Using r2SCAN in VASP, we calculated the change in volume per atom and density of states near the Fermi level of 11 point defects in crystals that contain zirconium, and the results are collected in the table below.

| crystal | crystal structure | defect | change in volume (%) | DOS within 0.4 eV of the Fermi level (states/eV per atom) |
|---|---|---|---|---|
| Zr2HfTiSi4 | Pm | 25% Nb | -1.9 | 0.335 |
| ZrCuSiAs | P4/nmm | 25% Ni | -1.2 | 0.316 |
| Zr3N2 | R-3c | C-doped, cell of 30 atoms | 0.5 | 0.462 |
| Zr2HfAlC4 | Pmmm | 25% Nb | -2.6 | 0.271 |
| Zr3Ti2Si3 | P6_3/mcm | W-doped, cell of 32 atoms | -0.5 | 0.531 |
| ZrTiCN | R3m | 12.5% B | 1.1 | 0.274 |
| Zr3Ru2WSi3 | Amm2 | 16.7% Hf | -0.5 | 0.340 |
| ZrN | NiAs type | 12.5% C | 1.0 | 0.246 |
| Zr5TiN6 | P-6m2 | 5% Nb | -0.6 | 0.286 |
| Zr4HfTi2N7 | Cm | 7.14% C | 0.6 | 0.343 |
| ZrTi2CN2 | P3m1 | 25% B | 3.2 | 0.304 |

There is no obvious pattern linking the density of states near the Fermi level to the change in volume per atom in this set. A similar density of states near the Fermi level need not mean a similar change in volume per atom. Zr2HfAlC4 with 25% Nb and ZrTiCN with 12.5% B are all but level on density of states near the Fermi level, at 0.271 states/eV per atom and 0.274 states/eV per atom, but their change in volume per atom comes to -2.6 % and 1.1 % respectively.